Using UPET at the PET-OMat-S level, the defect formation energy, outward shift of the neighbours and maximum shift of a host atom were obtained for 11 point defects in crystals that contain silicon. They are listed below.

| crystal | crystal structure | defect | defect formation energy (eV) | mean outward shift of neighbours (Å) | max. shift of a host atom (Å) |
|---|---|---|---|---|---|
| SiGeO4 | Pmmm | Ge vacancy (site 1 of 2), cell of 35 atoms | 10.3 | 0.05 | 0.106 |
| TiNbSi4 | F222 | Ti vacancy, cell of 35 atoms | 4.1 | -0.04 | 0.114 |
| TaMo2Si2C5 | P3m1 | C vacancy (site 2 of 5), cell of 39 atoms | 0.5 | -0.04 | 0.420 |
| NbPt2Si3 | Pmc2_1 | Si vacancy (next to 4 Nb and 2 Pt), cell of 23 atoms | 2.4 | -0.04 | 0.157 |
| YPt2Si2 | P4/nmm | Pt-on-Y antisite, cell of 30 atoms | 3.7 | 0.00 | 0.360 |
| Si2Ge3Sn | Cm | Ge-on-Sn antisite (site 2 of 2), cell of 24 atoms | -0.3 | -0.11 | 0.155 |
| Si7Ge4C3 | R3m | Si vacancy (site 4 of 7), cell of 41 atoms | 1.1 | -0.47 | 0.492 |
| Ti4Si3Ge | Fmmm | Si vacancy (next to 4 Si and 8 Ti), cell of 31 atoms | 2.0 | -0.01 | 0.033 |
| WSiGe | Fmm2 | Ge-on-Si antisite (next to 3 Ge, 2 Si and 5 W), cell of 27 atoms | 0.6 | 0.02 | 0.033 |
| SiSnC2 | P-4m2 | Sn-on-Si antisite, cell of 32 atoms | 1.9 | 0.23 | 0.230 |
| SiC | P3m1 | Si vacancy (site 4 of 5), cell of 39 atoms | 7.0 | 0.19 | 0.210 |

Across this table, the maximum shift of a host atom gives no clear guide to the outward shift of the neighbours. The mean maximum shift of a host atom is 0.338 Å over the 4 crystals that contain carbon and 0.137 Å over the remainder.

Energies are given for neutral defects, taking the pure elements as the source and sink of atoms.